### Maximum shift of a host atom and defect formation energy of nitrogen interstitials in crystals that contain nitrogen

For each of 10 nitrogen interstitials in crystals that contain nitrogen, the table shows the maximum shift of a host atom and defect formation energy. These figures were computed with PBEsol, using Quantum ESPRESSO 7.5.

```
crystal	crystal structure	defect	max. shift of a host atom (Å)	defect formation energy (eV)
Al2PN	R3m	N interstitial, cell of 29 atoms	0.776	0.885
YSc2Al3N6	C2	N interstitial, cell of 37 atoms	0.650	1.711
Zr3CN2	P-3m1	N interstitial, cell of 37 atoms	0.172	2.233
InN	rock salt	N interstitial, cell of 33 atoms	0.639	2.622
YScInN3	P3m1	N interstitial, cell of 25 atoms	0.633	2.649
WMo3N4	P-6m2	N interstitial, cell of 33 atoms	0.496	2.987
InTlN2	P3m1	N interstitial, cell of 33 atoms	0.537	3.020
ZnGeN2	P3m1	N interstitial, cell of 37 atoms	0.783	3.181
ZrTiN2	R-3m	N interstitial, cell of 29 atoms	0.651	3.639
AlN	wurtzite	N interstitial, cell of 37 atoms	0.617	4.660
```

The defect formation energy does not follow the maximum shift of a host atom in any consistent way here. The defects carry no charge. Atoms removed or added are exchanged with the pure elements.